# Crystals of space group P-3m1 and their calculated band gap on the k-point mesh and maximum atomic spin moment

We consider 9 crystals of space group P-3m1. Their band gap on the k-point mesh and maximum atomic spin moment were calculated at the r2SCAN level with VASP 6.6.1 and are listed in the table. The crystal structures had been relaxed with PBE+U before these calculations. Zero stands for any gap under 0.1 eV. Unlike the other columns, the mean atomic mass is fixed by the formula and was not calculated.

| crystal | gap on the k-point mesh (eV) | mean atomic mass (u) | max. spin moment of an atom (μB) |
|---|---|---|---|
| Na6Ti2MnF18 | 3.4 | 23.4 | 2.83 |
| Na3YV2O8 | 3.5 | 27.7 | 0.00 |
| Cr2InMo4O17 | 0.3 | 36.4 | 1.80 |
| RbNiMo2O8 | 0.0 | 38.7 | 1.24 |
| Cs2LiCoF6 | 0.8 | 44.6 | 3.20 |
| Cs3VMn2O8 | 0.2 | 49.1 | 1.91 |
| RbCoRe2O8 | 0.7 | 53.7 | 2.19 |
| Ba2FeIrO6 | 0.0 | 61.9 | 3.98 |
| FeHg2F6 | 0.0 | 63.4 | 4.25 |

As a rule, though not without exceptions, the crystals with the larger maximum atomic spin moments also show the higher mean atomic masses. Na6Ti2MnF18 runs against this trend. Its maximum atomic spin moment is larger than that of RbNiMo2O8 (2.83 μB against 1.24 μB), yet its mean atomic mass is lower (23.4 u against 38.7 u). Averaged over the 3 crystals that contain fluorine, the maximum atomic spin moment is 3.43 μB. For the remaining crystals, the average is 1.85 μB. Among these crystals, FeHg2F6 has the largest maximum atomic spin moment, 4.25 μB, and Na3YV2O8 the smallest, 0.00 μB.